Below: density, mean nearest-neighbour distance and formation energy for 15 crystals of space group Imma, as calculated with SevenNet-0 in SevenNet. Mean atomic masses were taken from the formulas, not from the calculations.

| crystal | mean atomic mass (u) | density (g/cm³) | mean nearest-neighbour distance (Å) | formation energy (eV/atom) |
|---|---|---|---|---|
| SrPtRu | 127.9 | 10.67 | 2.8341 | -0.2770 |
| Zr2CO | 52.6 | 6.88 | 2.3097 | -1.7139 |
| YAlS3 | 42.4 | 3.47 | 2.4769 | -1.4300 |
| AlBiO3 | 56.8 | 8.54 | 2.0310 | -2.1035 |
| YAlSe3 | 70.6 | 4.88 | 2.6191 | -1.1807 |
| HfTaW | 181.1 | 15.54 | 2.8508 | -0.0981 |
| GaInCdO4 | 51.6 | 6.49 | 2.0880 | -1.5617 |
| TiMnCo | 53.9 | 7.25 | 2.4465 | -0.3227 |
| Sn2BiSbO7 | 61.8 | 7.43 | 2.1453 | -1.4669 |
| ScAlN2 | 25.0 | 4.11 | 2.1233 | -1.4984 |
| Cd2SnO4 | 58.2 | 6.58 | 2.1465 | -1.3616 |
| WMoSi4 | 65.4 | 7.94 | 2.6062 | -0.4941 |
| YAlO3 | 32.8 | 5.21 | 1.9780 | -3.3235 |
| CoCu2S4 | 44.9 | 4.65 | 2.2571 | -0.2106 |
| SrFePt | 112.8 | 9.64 | 2.7804 | -0.2246 |

The table showed a tendency for the formation energy to be higher in crystals whose mean nearest-neighbour distance was larger. One case ran the other way: YAlSe3, with the larger mean nearest-neighbour distance (2.6191 Å against 2.2571 Å for CoCu2S4), had a formation energy of -1.1807 eV/atom, lower than the -0.2106 eV/atom of CoCu2S4. The mean nearest-neighbour distance ranged from 1.9780 Å for YAlO3 up to 2.8508 Å for HfTaW.